Table of density and volume per atom for crystals that contain gallium

Below are density and volume per atom for 16 crystals that contain gallium. They come from calculations with PET-MAD-S 1.6, carried out in UPET.

\begin{tabular}{lrr}
\hline
crystal & density (g/cm³) & volume per atom (Å³) \\
\hline
Al2Ga2SbAs3 (Fmm2) & 4.6 & 24.345 \\
Y2ScGaN4 (R3m) & 5.8 & 12.460 \\
Al3Ga2InSb6 (Cm) & 4.9 & 30.168 \\
AlGa3As2N2 (Cmm2) & 5.3 & 16.291 \\
Ga2Ag (P4/mmm) & 7.6 & 17.901 \\
GaF3 (ReO3 type) & 4.0 & 13.266 \\
AlGa2AsN4 (Pm) & 5.2 & 11.819 \\
Al2Ga2AsN3 (Pm) & 4.9 & 13.171 \\
TaGaC2 (R3m) & 8.5 & 13.448 \\
GaAgTeSe (Cm) & 6.8 & 23.290 \\
GaSnTe2 (P4/mmm) & 6.3 & 29.273 \\
K2Mg3Ga3 (R3m) & 3.2 & 23.349 \\
Al2GaInN4 (P-4m2) & 5.2 & 11.816 \\
Ga2InB2As5 (I-4m2) & 5.5 & 19.766 \\
Mg3GaN (Pm-3m) & 3.4 & 15.468 \\
Ga2Sb3AsP4 (R3m) & 4.1 & 28.624 \\
\hline
\end{tabular}

Density and volume per atom do not appear to be connected in any clear way here. The density follows from two numbers, the mean atomic mass and the volume per atom. Dividing the first, in u, by the second, in Å³, and multiplying by 1.6605 gives g/cm³. The highest density in the table belongs to TaGaC2 (8.5 g/cm³), the lowest to K2Mg3Ga3 (3.2 g/cm³).